The calculations cover 9 crystals that contain rubidium. They were run with HSE06@PBE in GPAW. The table collects the resulting minimum direct gaps. Structure relaxation was done separately, with PBEsol. Note the difference in origin: the mean atomic mass is set by the formula, while the other values are calculated.

```
crystal              structure  mean atomic mass (u)  minimum direct gap (eV)
Rb2HgSnTe4               I-42m                   125                    1.523
Rb5NaSe3                 P-62m                    76                    1.923
RbPbBr3       cubic perovskite                   106                    1.983
RbLuTe2                 I4/mcm                   129                    2.567
RbKTa2O6                  Amm2                    58                    3.952
CsRbSn2Pb2O7                P3                    76                    4.056
RbYO2                     R-3m                    52                    5.495
Rb5Br2Cl3                 Immm                    69                    5.676
Rb2NaInF6                Fm-3m                    42                    7.730
```

A higher mean atomic mass usually means a smaller minimum direct gap in this table. The link is a tendency, not an exact one. RbLuTe2 and Rb5NaSe3 do not fit the tendency. RbLuTe2 has a higher mean atomic mass (129 u, against 76 u for Rb5NaSe3). Its minimum direct gap is larger all the same (2.567 eV, against 1.923 eV). The range of the minimum direct gap runs from 1.523 eV for Rb2HgSnTe4 to 7.730 eV for Rb2NaInF6.